### Calculated maximum shift of a host atom and defect formation energy for lithium interstitials

For 12 lithium interstitials, the maximum shift of a host atom and defect formation energy were calculated with SevenNet-0 using SevenNet 0.13.0, and the results are given below.

| crystal | crystal structure | defect | max. shift of a host atom (Å) | defect formation energy (eV) |
|---|---|---|---|---|
| MgHgF4 | Cmmm | Li interstitial, −0.8% biaxial strain in the (100) plane, cell of 25 atoms | 0.454 | -3.3 |
| NaCrSe2 | R-3m | Li interstitial, cell of 29 atoms | 0.390 | -0.5 |
| Ca4Sb2O | I4/mmm | Li interstitial, cell of 36 atoms | 0.299 | -0.3 |
| BaO2 | Immm | Li interstitial, −1.6% biaxial strain in the (100) plane, cell of 25 atoms | 0.266 | -0.5 |
| InB2AsP2 | I-4m2 | Li interstitial, cell of 31 atoms | 0.261 | -0.1 |
| In2PN | P3m1 | Li interstitial, cell of 37 atoms | 0.257 | -0.6 |
| Si3Ge2Sn2C3 | P3m1 | Li interstitial, cell of 31 atoms | 0.176 | -0.1 |
| ZnO | R3m | Li interstitial, +1% biaxial strain in the (111) plane, cell of 33 atoms | 0.148 | -0.5 |
| Al2B4PN5 | C222 | Li interstitial, cell of 25 atoms | 0.137 | 2.5 |
| GaInN2 | P3m1 | Li interstitial, +1% biaxial strain in the (0001) plane, cell of 37 atoms | 0.117 | 0.1 |
| InAlN2 | P3m1 | Li interstitial, +1.5% biaxial strain in the (0001) plane, cell of 37 atoms | 0.107 | 0.0 |
| GeC | zinc blende | Li interstitial, cell of 33 atoms | 0.094 | 0.3 |

As a tendency, the maximum shift of a host atom was smaller for crystals with a higher defect formation energy. Against this tendency, the maximum shift of a host atom of the Li interstitial in Ca4Sb2O (0.299 Å) was larger than that of the Li interstitial in In2PN (0.257 Å), even though its defect formation energy was higher (-0.3 eV against -0.6 eV).

The largest maximum shift of a host atom was found for the Li interstitial in MgHgF4, at 0.454 Å. The smallest maximum shift of a host atom belonged to the Li interstitial in GeC, at 0.094 Å. The mean maximum shift of a host atom was 0.154 Å for the 4 crystals that contain nitrogen, and 0.261 Å for the rest.